The table lists the maximum atomic spin moment and maximum gap near the Fermi level of 13 point defects in crystals that contain oxygen, calculated with PBEsol in GPAW 26.7.0.

\begin{tabular}{lrrrr}
\hline
crystal & crystal structure & defect & max. spin moment of an atom (μB) & max. gap near the Fermi level (eV) \\
\hline
InCuO2 & P6\_3/mmc & In vacancy, cell of 31 atoms & 0.23 & 0.2 \\
SnO2 & rutile & 25\% N, +3\% biaxial strain in the (001) plane & 0.31 & 0.4 \\
MgZnCd2O4 & Pm & 6.25\% As & 0.24 & 0.4 \\
SiGeO4 & Pmmm & 16.7\% Fe & 1.57 & 0.5 \\
La3FeO6 & R3 & Bi-doped, cell of 40 atoms & 3.93 & 0.5 \\
MnNiO3 & R-3 & Cd-doped, cell of 40 atoms & 2.51 & 0.7 \\
CrBO3 & R-3c & O interstitial, cell of 41 atoms & 2.72 & 1.3 \\
GaInO3 & R3c & 12.5\% Cd & 0.07 & 1.4 \\
B2O3 & P3\_121 & B interstitial, cell of 46 atoms & 0.10 & 1.8 \\
LuH3O3 & P6\_3 & Zr-doped, cell of 28 atoms & 0.04 & 2.6 \\
ZrHfO4 & C2/m & Zr vacancy, cell of 35 atoms & 0.39 & 3.4 \\
ZrGeO4 & I4\_1/a & Ga-doped, cell of 24 atoms & 0.07 & 3.8 \\
ScAl3O6 & R3 & Ti-doped, cell of 40 atoms & 0.77 & 4.0 \\
\hline
\end{tabular}

No crystal in the table exceeds the maximum atomic spin moment of Bi-doped La3FeO6, which is 3.93 μB, and none falls below that of Zr-doped LuH3O3, which is 0.04 μB. Here the maximum atomic spin moment and the maximum gap near the Fermi level do not vary together in any recognizable way.